**Calculated volume per atom and band gap of crystals that contain fluorine**

The table lists the volume per atom and band gap of 12 crystals that contain fluorine, calculated with PBE+U in GPAW 26.7.0. The mean atomic mass is not a calculated result but follows from the chemical formula.

| crystal | structure | volume per atom (Å³) | band gap (eV) | mean atomic mass (u) |
|---|---|---|---|---|
| PbClF | half-Heusler | 24.012 | 3.8 | 87.2 |
| CuClF | half-Heusler | 14.939 | 0.0 | 39.3 |
| KNaVF6 | F-43m | 16.313 | 0.0 | 25.2 |
| MnClF | half-Heusler | 16.929 | 3.5 | 36.5 |
| ZnCdF4 | Cmmm | 13.968 | 3.0 | 42.3 |
| ZrVF6 | Fm-3m | 17.657 | 3.1 | 32.0 |
| ZrNbF6 | Fm-3m | 18.083 | 0.0 | 37.3 |
| RbKVF6 | F-43m | 21.540 | 0.0 | 32.2 |
| Cs2NaCrF6 | Fm-3m | 17.362 | 5.0 | 45.5 |
| CdCoF4 | Cmmm | 14.036 | 2.1 | 41.2 |
| MgCdF4 | Cmmm | 13.606 | 4.1 | 35.5 |
| ZrTaF6 | Fm-3m | 18.128 | 0.0 | 48.3 |

The table shows no clear relation between band gap and mean atomic mass.